**Volume per atom, bulk modulus and shear modulus of selected crystals that contain zinc**

The volume per atom, bulk modulus and shear modulus of 8 crystals that contain zinc were determined by PET-OMAD-S calculations in UPET 0.3.1 and are presented below.

| crystal | volume per atom (Å³) | bulk modulus (GPa) | shear modulus (GPa) |
|---|---|---|---|
| Zn2CdHg7Te10 (P1) | 33.14 | 41.9 | 13 |
| Mg5ZnSeS5 (P2) | 22.52 | 56.5 | 18 |
| ZnHgS2 (R3m) | 22.10 | 65.4 | 23 |
| Zn3CdSeS3 (Cm) | 21.30 | 67.5 | 27 |
| Mg5Zn5Au2 (Pm) | 17.70 | 53.8 | 20 |
| ZnGaCu (Pmmm) | 15.46 | 89.0 | 34 |
| Li2ZnIr (F-43m) | 12.91 | 96.7 | 29 |
| Mg3ZnO4 (P4/mmm) | 9.47 | 171.7 | 113 |

The volume per atom ranges from 9.47 Å³ for Mg3ZnO4 to 33.14 Å³ for Zn2CdHg7Te10. Crystals with a higher shear modulus tend to have a smaller volume per atom. This tendency is not without exceptions. Although ZnHgS2 has the higher shear modulus (23 GPa against 20 GPa for Mg5Zn5Au2), its volume per atom of 22.10 Å³ is larger than that of Mg5Zn5Au2, 17.70 Å³.